### Films that contain tellurium: calculated band gap and surface energy

This table collects the calculated band gap and surface energy of 8 films that contain tellurium. Quantum ESPRESSO 7.5 serves for all calculations, which use PBE.

| crystal | crystal structure | film | band gap (eV) | surface energy (J/m²) |
|---|---|---|---|---|
| BiSb3Te3Se3(010) | Cm | 4.2 Å | 1.502 | 0.139 |
| Hg3TeSe2(010) | Imm2 | 20.4 Å | 0.000 | 0.145 |
| ZrWTe8(100) | P422 | 19.8 Å | 0.000 | 0.153 |
| Zn5Te2Se2S(11-20) | R3m | 8.3 Å | 1.737 | 0.209 |
| CoTe(11-20) | NiAs type | 3.9 Å | 0.000 | 0.238 |
| Zn4CdTeS4(11-20) | R3m | 6.0 Å | 1.897 | 0.285 |
| AlCuTe2(110) | I-42d | 10.8 Å | 0.942 | 0.319 |
| PtTeSe(11-20) | P-3m1 | 3.9 Å | 0.299 | 0.401 |

We find no clear trend linking the surface energy to the band gap across these crystals.